**Defect formation energy and gap between filled and empty levels for a set of sulfur interstitials**

The table lists the defect formation energy and gap between filled and empty levels of 13 sulfur interstitials, calculated with PBE+D3(BJ) in GPAW.

| crystal | crystal structure | defect | defect formation energy (eV) | gap between filled and empty levels (eV) |
|---|---|---|---|---|
| HfPtS4 | P2/m | S interstitial, +1.6% biaxial strain in the (100) plane, cell of 25 atoms | 2.4 | 0.00 |
| PtSnS4 | P2/m | S interstitial, cell of 25 atoms | 1.9 | 0.20 |
| ZrHfS4 | P-3m1 | S interstitial, cell of 37 atoms | 1.2 | 0.35 |
| W4Se7S | P3m1 | S interstitial, cell of 37 atoms | 1.6 | 0.44 |
| TiSnS4 | P3m1 | S interstitial, cell of 25 atoms | 0.6 | 0.48 |
| ZrSnSeS3 | P3m1 | S interstitial, cell of 25 atoms | 0.9 | 0.50 |
| SnS2 | CdI2 type | S interstitial, cell of 28 atoms | 2.4 | 0.53 |
| HfS2 | P6_3mc | S interstitial, cell of 25 atoms | 3.7 | 0.57 |
| Ga2In2SeS3 | P3m1 | S interstitial, cell of 33 atoms | 1.4 | 0.84 |
| CuBiSCl2 | Cmcm | S interstitial, cell of 31 atoms | 1.1 | 0.86 |
| Ga8Se5S3 | Cm | S interstitial, cell of 33 atoms | 0.3 | 0.89 |
| BiSCl | Pnma | S interstitial, cell of 25 atoms | 1.4 | 1.25 |
| ZnCdP2S6 | C2 | S interstitial, cell of 31 atoms | 1.7 | 1.58 |

Of all entries, the S interstitial in ZnCdP2S6 has the largest gap between filled and empty levels, at 1.58 eV, while the S interstitial in HfPtS4 has the smallest, at 0.00 eV. No clear link between defect formation energy and gap between filled and empty levels appears in these values. The 3 crystals that contain hafnium average 0.31 eV in gap between filled and empty levels, the others 0.76 eV.

Defect energies are for neutral defects, with atoms exchanged with the pure elements.